Listed below are 11 crystals that contain nitrogen with their longitudinal speed of sound, transverse speed of sound, density and bulk modulus, each worked out in SevenNet with SevenNet-0.

| crystal | structure | longitudinal speed of sound (km/s) | transverse speed of sound (km/s) | density (g/cm³) | bulk modulus (GPa) |
|---|---|---|---|---|---|
| TaMoN2 | Imm2 | 6.26 | 2.998 | 11.7 | 318.52 |
| ZrTaCN | R-3m | 6.22 | 3.071 | 10.4 | 272.67 |
| Zr2VCN2 | P-3m1 | 7.20 | 2.850 | 6.6 | 270.97 |
| Ti3Nb2N5 | R-3m | 7.80 | 3.839 | 6.5 | 268.51 |
| Zr2HfN3 | P2/m | 6.57 | 3.268 | 9.2 | 267.01 |
| Nb6CN2 | P-31m | 6.62 | 2.914 | 7.9 | 255.53 |
| Sc3Al2N5 | C2/m | 10.09 | 5.598 | 4.1 | 246.56 |
| Sc4AlN5 | I4/mmm | 9.17 | 5.246 | 4.2 | 199.86 |
| HfN | zinc blende | 4.58 | 1.736 | 10.8 | 183.20 |
| Hf2Nb2SiN5 | Immm | 5.50 | 3.022 | 10.0 | 180.01 |
| Al3GaIn2N6 | P1 | 7.43 | 4.084 | 5.2 | 171.43 |

- The density and the longitudinal speed of sound mostly pull in opposite directions here: a higher density usually comes with a lower longitudinal speed of sound.
- Not every crystal fits, though. TaMoN2 has a higher density than Hf2Nb2SiN5 (11.7 g/cm³ against 10.0 g/cm³), yet a higher longitudinal speed of sound (6.26 km/s against 5.50 km/s).
- No crystal here goes above the longitudinal speed of sound of Sc3Al2N5, which is 10.09 km/s, or below that of HfN, which is 4.58 km/s.
- The mean longitudinal speed of sound is 8.90 km/s among the 3 crystals that contain aluminium, compared with 6.34 km/s among the rest.